# Table of elastic constant C13 and elastic constant C12 for crystals of space group R-3m

Here you will find 9 crystals of space group R-3m, each with its elastic constant C13 and elastic constant C12 as calculated in SIESTA 5.4.2 at the PBEsol level.

| crystal | C13 (GPa) | C12 (GPa) |
|---|---|---|
| CaLi4CdSi2 | 19 | 18.7 |
| ZrSn3S8 | 21 | 22.8 |
| Ge2SeS | 46 | 26.2 |
| Sn2SeS | 46 | 30.7 |
| KCrS2 | 38 | 34.3 |
| InP | 28 | 38.2 |
| GaP | 30 | 43.1 |
| Y3Sc2N5 | 90 | 94.1 |
| ScInN2 | 98 | 109.2 |

Of all the crystals listed, ScInN2 comes out with the highest elastic constant C13 (98 GPa), while CaLi4CdSi2 has the lowest (19 GPa). In general, where the elastic constant C13 is higher, the elastic constant C12 is higher too, with some exceptions. Ge2SeS does not fit this tendency. Its elastic constant C13 is higher than that of InP (46 GPa against 28 GPa), yet its elastic constant C12 is lower (26.2 GPa against 38.2 GPa). Likewise, Sn2SeS does not follow the pattern relative to GaP. Its elastic constant C13 is higher (46 GPa, compared with 30 GPa for GaP), and yet its elastic constant C12 of 30.7 GPa is lower than the value of 43.1 GPa for GaP.